The table below lists the minimum optical phonon frequency, Debye temperature and elastic constant C12 of 12 crystals of space group P3m1, as calculated with PET-OMat-S in UPET.

```
crystal	min. optical phonon at Γ (cm⁻¹)	elastic Debye temperature (K)	C12 (GPa)
Al2GaIn3Sb6	23	213	28.27
CuHgSeS	22	163	47.76
CdSnPbS3	44	211	45.23
Zr2WMo3N6	82	673	155.26
ZrTi3Nb2N6	92	668	155.15
Ga3BSbP3	40	343	45.15
Mg3Hg3Te5Se	16	157	29.71
TaCrMo4N6	84	682	174.68
Ta2WMoP4	95	475	119.03
NiRhRu	114	474	157.49
Cr4MoAs4C	83	495	79.92
Mg4SiGeO8	131	603	77.73
```

Crystals with a higher minimum optical phonon frequency tended to have a higher elastic constant C12 as well. Compared with Zr2WMo3N6, Mg4SiGeO8 had a higher minimum optical phonon frequency, 131 cm⁻¹ against 82 cm⁻¹, and yet a lower elastic constant C12, 77.73 GPa against 155.26 GPa, contrary to the tendency. For TaCrMo4N6 and Cr4MoAs4C, the minimum optical phonon frequency was close (84 cm⁻¹ and 83 cm⁻¹), whereas the elastic constant C12 was not: 174.68 GPa for TaCrMo4N6 and 79.92 GPa for Cr4MoAs4C.